# Formation energy, mean nearest-neighbour distance and density for a set of crystals of space group Cm

The values of formation energy, mean nearest-neighbour distance and density in this table are calculated, not measured. They come from rev-vdW-DF2 runs in CP2K 2026.2 for 10 crystals of space group Cm.

```
crystal,formation energy (eV/atom),mean nearest-neighbour distance (Å),density (g/cm³)
Se3S5,0.1282,2.2341,3.725
W2Mo2SeS7,-1.0158,2.4203,6.527
NbMoS4,-1.1377,2.4404,4.725
W2MoSe3S3,-0.7957,2.4570,7.487
NbReSe2S2,-0.8586,2.4618,7.026
TaNbSe2S2,-1.0486,2.5116,6.533
NbSnSe2S2,-0.5391,2.5748,4.864
HfSeS,-1.6128,2.5766,6.869
Re4Te7S,0.1370,2.6366,9.303
Sn5Se7S3,-0.3521,2.7004,5.321
```

The mean nearest-neighbour distance and the formation energy show no clear relation in this table. NbSnSe2S2 and HfSeS are close in mean nearest-neighbour distance: 2.5748 Å and 2.5766 Å. In formation energy they are far apart: -0.5391 eV/atom and -1.6128 eV/atom.